The table below lists the mean nearest-neighbour distance, density and minimum direct gap of 15 crystals that contain germanium, which I calculated with optB86b-vdW in VASP 6.6.1. Mean atomic masses are taken from the formulas, not from the calculations.

```
crystal            mean nearest-neighbour distance (Å)  mean atomic mass (u)  density (g/cm³)  minimum direct gap (eV)
GeO2 (P6_222)                                   1.7691                    35             3.40                      2.8
Zr2SiGeO8 (Cmm2)                                1.8865                    34             5.27                      2.5
GeC (R-3m)                                      1.7936                    42             5.52                      1.5
HgGeS (P3m1)                                    2.7910                   102             6.64                      1.4
GeC (P6_3/mmc)                                  1.8643                    42             3.92                      1.3
SiGe (Imm2)                                     2.3909                    50             3.81                      1.1
Si3Ge (R3m)                                     2.3725                    39             3.11                      1.1
ZrGeO4 (P-4m2)                                  1.9590                    38             5.87                      1.0
Si5Ge3 (Pm)                                     2.3756                    45             3.50                      0.7
Ge2TeS (R3m)                                    2.7302                    76             5.33                      0.6
SiGe2 (I4_1/amd)                                2.4305                    58             4.26                      0.5
GeS (R3m)                                       2.5585                    52             4.29                      0.4
SiGe (Pm)                                       2.4032                    50             3.82                      0.3
SiGe3 (R3m)                                     2.4258                    61             4.56                      0.3
Ge2Sb2Te5 (P-3m1)                               3.0027                   114             6.29                      0.3
```

The mean nearest-neighbour distance ranges from 1.7691 Å for GeO2 to 3.0027 Å for Ge2Sb2Te5. Crystals with a higher mean atomic mass tend to have a larger mean nearest-neighbour distance as well, though not in every case. One exception is GeC (R-3m): its mean atomic mass is higher than that of ZrGeO4 (42 u against 38 u), yet its mean nearest-neighbour distance is smaller (1.7936 Å against 1.9590 Å). SiGe3 and GeS do not follow the tendency either. With 61 u against 52 u, SiGe3 has the higher mean atomic mass, but its mean nearest-neighbour distance is smaller, at 2.4258 Å compared with 2.5585 Å for GeS.